# Energy above the bulk, mean nearest-neighbour distance, electron affinity and ionisation energy of sheets that contain silver

So what we're looking at is energy above the bulk, mean nearest-neighbour distance, electron affinity and ionisation energy for 6 sheets that contain silver, all calculated with PBE+D3(BJ) in GPAW 26.7.0.

```
crystal,form,energy above the bulk (J/m²),mean nearest-neighbour distance (Å),electron affinity (eV),ionisation energy (eV)
CuAgF4,2 layers,0.531,1.9062,6.882,6.928
ScAgP2S6,2 layers,0.337,2.1645,4.176,6.105
AgSbP2Se6,single layer,0.324,2.3407,4.033,5.347
AgI,single layer,0.315,2.9072,3.600,5.632
CuAgI2,single layer,0.333,2.7245,3.336,5.023
AlAgCl4,single layer,0.210,2.3922,3.204,6.365
```

Among these crystals, AgI has the largest mean nearest-neighbour distance, 2.9072 Å, while CuAgF4 has the smallest, 1.9062 Å. There's a tendency here in the other direction. Where the mean nearest-neighbour distance is larger, the electron affinity is usually smaller. Against the trend, AgI has a larger mean nearest-neighbour distance than AlAgCl4, 2.9072 Å against 2.3922 Å, and an electron affinity that is larger, 3.600 eV against 3.204 eV.